Crystals with the fcc structure compared by volume per atom and density

The table below lists the volume per atom and density of 13 crystals with the fcc structure, all calculated with BLYP+D4 in VASP 6.6.1.

| crystal | volume per atom (Å³) | density (g/cm³) |
|---|---|---|
| Pb | 31.65 | 10.87 |
| Sb | 27.49 | 7.36 |
| Hf | 22.51 | 13.17 |
| Nb | 18.80 | 8.21 |
| Au | 17.98 | 18.19 |
| Ag | 17.40 | 10.29 |
| Ti | 17.15 | 4.63 |
| Al | 15.87 | 2.82 |
| Pt | 15.72 | 20.61 |
| Pd | 15.41 | 11.47 |
| Ir | 14.51 | 22.00 |
| Rh | 13.82 | 12.37 |
| Ni | 10.71 | 9.10 |

- The density and the volume per atom don't appear to be related in any obvious way here.
- Density in g/cm³ is 1.6605 times the mean atomic mass (in u) divided by the volume per atom (in Å³).
- The largest volume per atom here belongs to Pb, at 31.65 Å³. The smallest volume per atom belongs to Ni, at 10.71 Å³.